The table lists the lattice parameter c and mean nearest-neighbour distance of 13 crystals of the WC type, calculated with PBE in Quantum ESPRESSO 7.5.

```
crystal  c (Å)  mean nearest-neighbour distance (Å)
BN       2.232                               1.8134
AlN      2.586                               2.0888
BP       2.680                               2.1865
GaN      2.686                               2.1819
MoC      2.826                               2.1984
TaSn     2.849                               2.7996
TiSn     2.921                               2.7772
InN      2.950                               2.3934
WGe      3.610                               2.5875
VAl      4.412                               2.7197
RuMo     4.447                               2.7394
TiCu     4.557                               2.7041
PdIr     4.558                               2.7445
```

Crystals with a larger mean nearest-neighbour distance mostly have a larger lattice parameter c as well. TaSn and TiCu run against this tendency: TaSn has the larger mean nearest-neighbour distance (2.7996 Å against 2.7041 Å), yet its lattice parameter c is smaller, 2.849 Å against 4.557 Å. TiSn is a further exception. Its mean nearest-neighbour distance is larger than that of VAl (2.7772 Å against 2.7197 Å), yet its lattice parameter c is smaller than that of VAl (2.921 Å against 4.412 Å). TiSn and PdIr have nearly the same mean nearest-neighbour distance, 2.7772 Å and 2.7445 Å, but clearly different lattice parameters c: 2.921 Å and 4.558 Å.